A table of net spin moment per atom and density of states near the Fermi level for films with (0001) faces

Each row of the table is one of 8 films with (0001) faces, and the columns give the net spin moment per atom and density of states near the Fermi level. These numbers were not measured but calculated, with LDA in GPAW 26.7.0. The atomic positions and cell shapes come from an earlier relaxation with PBEsol.

| crystal | crystal structure | film | net moment per atom (μB) | DOS within 0.2 eV of the Fermi level (states/eV per atom) |
|---|---|---|---|---|
| LiFe6Ge4(0001) | R-3m | 12.8 Å | 0.89 | 0.778 |
| VSi2(0001) | – | 10 Å, V at the surface | 0.11 | 0.823 |
| Ni2Au(0001) | – | 12 Å, Au at the surface | 0.38 | 1.446 |
| FeCo2(0001) | – | 12 Å, Co at the surface | 1.72 | 1.613 |
| Ni(0001) | hcp | 18.1 Å | 0.62 | 1.982 |
| Co(0001) | hcp | 7.9 Å | 1.62 | 0.933 |
| CoNiPt(0001) | – | 12 Å, Pt at the surface | 0.87 | 1.149 |
| CoNi2(0001) | – | 12 Å, Co at the surface | 0.97 | 1.468 |

The crystal with the largest net spin moment per atom is FeCo2(0001) (1.72 μB), and the one with the smallest net spin moment per atom is VSi2(0001) (0.11 μB). Sorting the crystals by density of states near the Fermi level does not bring any order into the net spin moment per atom. In this table, the two properties are not clearly related. If we pick out the 4 crystals that contain cobalt, their mean net spin moment per atom comes to 1.29 μB. The others have a mean net spin moment per atom of 0.50 μB.